### Maximum gap near the Fermi level and substitution energy in cadmium-doped crystals

For 10 cadmium-doped crystals, maximum gap near the Fermi level and substitution energy were calculated with LDA, using CP2K. The table gives the results.

```
crystal,crystal structure,defect,max. gap near the Fermi level (eV),substitution energy (eV)
GaSe,P-6m2,"Cd-doped, cell of 32 atoms",0.368,1.12
ZnCu2GeS4,I-42m,"Cd-doped, cell of 40 atoms",0.484,0.60
ZnIn2Se4,I-4,"Cd-doped, cell of 35 atoms",0.827,1.04
InGaZnO4,R3m,"Cd-doped, cell of 28 atoms",0.995,4.17
AlAgTe2,I-42d,"Cd-doped, cell of 32 atoms",1.112,0.98
GaS,P6_3/mmc,"Cd-doped, −2.25% biaxial strain in the (0001) plane, cell of 32 atoms",1.239,1.71
MgZnO2,Cm,"Cd-doped, cell of 24 atoms",1.309,3.40
BiIO,P4/nmm,"Cd-doped, cell of 24 atoms",1.649,1.21
CaF2,fluorite,"Cd-doped, cell of 48 atoms",6.127,5.69
AlF3,R-3c,"Cd-doped, cell of 32 atoms",6.606,9.94
```

The substitution energy ranges from 0.60 eV for Cd-doped ZnCu2GeS4 to 9.94 eV for Cd-doped AlF3. The table shows a tendency: a larger maximum gap near the Fermi level goes mostly with a higher substitution energy.

Against the trend, Cd-doped BiIO has a larger maximum gap near the Fermi level than Cd-doped InGaZnO4, 1.649 eV against 0.995 eV, and a substitution energy that is lower, 1.21 eV against 4.17 eV. Likewise, Cd-doped AlAgTe2 does not follow the rule when set against Cd-doped GaSe. Its maximum gap near the Fermi level is larger (1.112 eV against 0.368 eV), but its substitution energy is lower (0.98 eV against 1.12 eV). Neutral defects only. Exchanged atoms come from or go to the pure elements.